This table gives elastic constant C12, minimum optical phonon frequency and maximum zone-centre phonon frequency without LO shift for 12 crystals that contain carbon. The values are not measured. They were calculated with MACE-MPA-0, using MACE 0.3.16.

\begin{tabular}{lrrrr}
\hline
crystal & structure & C12 (GPa) & min. optical phonon at Γ (cm⁻¹) & max. phonon at Γ, no LO shift (cm⁻¹) \\
\hline
V6Zn2SeC & P4/mmm & 12.5 & -185.4 & 906.3 \\
Al4WC5 & R-3m & 192.1 & -75.8 & 574.4 \\
Ta3Nb3C2N4 & P-3m1 & 298.5 & -55.9 & 556.5 \\
Zr4ZnPbC2 & P-6m2 & 92.7 & 49.8 & 446.5 \\
TiNb4CN4 & P3m1 & 232.2 & 65.4 & 548.5 \\
Ti2SnCN2 & P3m1 & 163.7 & 82.9 & 527.2 \\
ZrWSiC & R3m & 91.3 & 90.4 & 421.4 \\
Si4SnC5 & P3m1 & 102.5 & 91.8 & 825.9 \\
Ti3V2CN4 & R-3m & 149.9 & 96.2 & 576.1 \\
LaScCO & R3m & 57.0 & 127.8 & 513.2 \\
HfTa3C4 & Pm-3m & 171.6 & 131.8 & 624.2 \\
Si4GeC5 & I-4 & 102.0 & 259.3 & 814.3 \\
\hline
\end{tabular}

The elastic constant C12 is highest for Ta3Nb3C2N4, at 298.5 GPa, and lowest for V6Zn2SeC, at 12.5 GPa. For these crystals, the minimum optical phonon frequency and the elastic constant C12 are not related in any obvious way.

A reminder on reading the phonon table: negative entries are not real negative frequencies but imaginary ones. Where they appear, the structure is not stable in this form.